## Crystals that contain arsenic and their mean nearest-neighbour distance and density

We have now calculated the mean nearest-neighbour distance and density for 6 crystals that contain arsenic, using MACE-MPA-0 in MACE, and the results are collected in the table. The mean atomic mass is not a calculated result. It follows directly from the formula.

\begin{tabular}{lrrr}
\hline
crystal & mean atomic mass (u) & mean nearest-neighbour distance (Å) & density (g/cm³) \\
\hline
Ga5Sb3As2 (R3m) & 86.4 & 2.5752 & 5.24 \\
AlIn2As3 (Cc) & 80.2 & 2.5455 & 4.87 \\
Nb2AsP (Pc) & 72.9 & 2.5312 & 7.35 \\
AlGa2In2As5 (P1) & 77.1 & 2.5241 & 4.94 \\
AlGa2InAs4 (P-4m2) & 72.6 & 2.5140 & 4.82 \\
Ga6AsP5 (Pmm2) & 54.0 & 2.3912 & 4.21 \\
\hline
\end{tabular}

On the whole, the mean nearest-neighbour distance follows the mean atomic mass upward, although some crystals may not fit the trend. AlGa2In2As5 and Nb2AsP go against this. The mean atomic mass of AlGa2In2As5 is higher (77.1 u versus 72.9 u), but its mean nearest-neighbour distance, 2.5241 Å, is smaller than the 2.5312 Å of Nb2AsP. The mean nearest-neighbour distance ranges from 2.3912 Å for Ga6AsP5 up to 2.5752 Å for Ga5Sb3As2.